Volume per atom and formation energy of crystals that contain nitrogen

The table below lists the volume per atom and formation energy of 12 crystals that contain nitrogen, which we calculate with LDA in VASP.

| crystal | structure | volume per atom (Å³) | formation energy (eV/atom) |
|---|---|---|---|
| ScInN2 | Pna2_1 | 14.4 | -1.070 |
| In2AsN | P3m1 | 20.7 | 0.042 |
| Ge5SnN8 | R-3m | 10.3 | -0.251 |
| TiNbVN3 | Imm2 | 9.3 | -1.669 |
| Nb8C3N3 | C222 | 11.9 | -0.984 |
| Hf2SiN4 | Pm | 13.9 | -1.524 |
| RuWN2 | Pmm2 | 10.2 | -0.098 |
| Ga2InN3 | P3m1 | 12.4 | -0.529 |
| NaMn6ZnN2 | P4/mmm | 10.6 | -0.118 |
| TaCu2BrN2 | P-6m2 | 12.5 | -0.380 |
| TaNbCN | Pmm2 | 10.9 | -0.888 |
| ZrTaNbN3 | Imm2 | 10.7 | -1.650 |

The formation energy does not follow the volume per atom in any clear way here. The 3 crystals that contain indium have a mean volume per atom of 15.8 Å³, the others one of 11.1 Å³.